Table of maximum zone-centre phonon frequency without LO shift and mean nearest-neighbour distance for crystals of space group Pm

Here you find calculated maximum zone-centre phonon frequency without LO shift and mean nearest-neighbour distance for 9 crystals of space group Pm. The method is SevenNet-l3i5, and the program is SevenNet. The mean atomic mass does not come from the calculations. You can get it from the formula alone.

```
crystal	max. phonon at Γ, no LO shift (cm⁻¹)	mean nearest-neighbour distance (Å)	mean atomic mass (u)
YGa2BN4	1020	1.81	36.9
V2WCN2	725	1.95	54.3
La2YScO6	575	2.16	50.8
Hf2V2Si3Ge	452	2.50	77.0
Ni3RuSi3Ge	393	2.34	54.3
CoRu	309	2.51	80.0
TiNiMo2Ge8	249	2.58	73.3
TaCo3Ru3Mo	240	2.55	94.6
Pd3PtGe2Sn2	186	2.62	112.1
```

Crystals with a larger mean nearest-neighbour distance tend to have a lower maximum zone-centre phonon frequency without LO shift. Compare Hf2V2Si3Ge (mean nearest-neighbour distance 2.50 Å, maximum zone-centre phonon frequency without LO shift 452 cm⁻¹) with Ni3RuSi3Ge (mean nearest-neighbour distance 2.34 Å, maximum zone-centre phonon frequency without LO shift 393 cm⁻¹). Hf2V2Si3Ge has the larger mean nearest-neighbour distance, yet the higher maximum zone-centre phonon frequency without LO shift. Of all crystals in the table, YGa2BN4 has the highest maximum zone-centre phonon frequency without LO shift (1020 cm⁻¹). Pd3PtGe2Sn2 has the lowest maximum zone-centre phonon frequency without LO shift (186 cm⁻¹).